A comparison of density and longitudinal speed of sound for crystals of space group Pmm2 that contain sulfur

The table below lists the density and longitudinal speed of sound of 19 crystals of space group Pmm2 that contain sulfur, all of which were calculated with PET-OMat-S in UPET.

```
crystal       density (g/cm³)  longitudinal speed of sound (km/s)
LiScTeS                 3.866                                4.85
NiPdS2                  5.426                                4.77
MgCuSeS                 3.746                                4.44
MgCdSeS                 3.894                                4.27
ZnCdSeS                 4.840                                4.18
CaCdSeS                 3.563                                3.82
MnPdS2                  4.850                                3.82
Cd4TeS3                 4.915                                3.74
AlGaTeS2                3.596                                3.71
Mg2Cd2Te2SeS            4.333                                3.70
Rb2Li2SeS               3.186                                3.61
ScCuTeS                 5.018                                3.59
Mg2Cd2Te3S              4.414                                3.56
Cd4TeSe2S               5.245                                3.48
CdHgSeS                 6.194                                3.29
Mg2Hg2Te3S              5.490                                3.16
Hg4SeS3                 7.272                                3.09
Cd2Hg2Te2SeS            6.356                                3.00
Hg4TeSeS2               7.354                                2.79
```

The longitudinal speed of sound ranges from 2.79 km/s for Hg4TeSeS2, which has the lowest longitudinal speed of sound, up to 4.85 km/s for LiScTeS, which has the highest longitudinal speed of sound. In most cases, the crystals with a higher longitudinal speed of sound are the ones whose density is lower, so the two properties tend to change in opposite directions.

An example that breaks the trend is NiPdS2, whose longitudinal speed of sound of 4.77 km/s is higher than the 3.61 km/s of Rb2Li2SeS, but whose density of 5.426 g/cm³ is higher than the 3.186 g/cm³ of Rb2Li2SeS. The 5 crystals that contain mercury have a mean longitudinal speed of sound of 3.07 km/s, compared with 3.97 km/s for the rest. Rb2Li2SeS and ScCuTeS have nearly the same longitudinal speed of sound (3.61 km/s and 3.59 km/s), but their density differs clearly, being 3.186 g/cm³ for Rb2Li2SeS and 5.018 g/cm³ for ScCuTeS.